The table lists density of states near the Fermi level, formation energy and density for 8 crystals of space group P4/mmm, calculated with PBEsol in VASP.

| crystal | DOS within 0.2 eV of the Fermi level (states/eV per atom) | formation energy (eV/atom) | density (g/cm³) |
|---|---|---|---|
| Pt2SeO | 0.607 | 0.37 | 13.455 |
| IrRuSi2 | 0.663 | -0.52 | 11.346 |
| Mn4Co3Pt | 0.764 | -0.03 | 10.269 |
| NiRuGe2 | 0.498 | -0.19 | 9.701 |
| SrAl2PbO6 | 0.566 | -2.33 | 6.882 |
| LaTiSeO2 | 0.367 | -2.39 | 6.210 |
| SrCaRu2O6 | 0.572 | -1.84 | 6.000 |
| Sr2AlNiO6 | 0.830 | -2.19 | 5.471 |

The table shows a tendency for the density to be higher in crystals whose formation energy is higher. Against the trend, SrCaRu2O6, although its formation energy (-1.84 eV/atom) is higher than that of SrAl2PbO6 (-2.33 eV/atom), has a density of 6.000 g/cm³, which is lower than the 6.882 g/cm³ of SrAl2PbO6.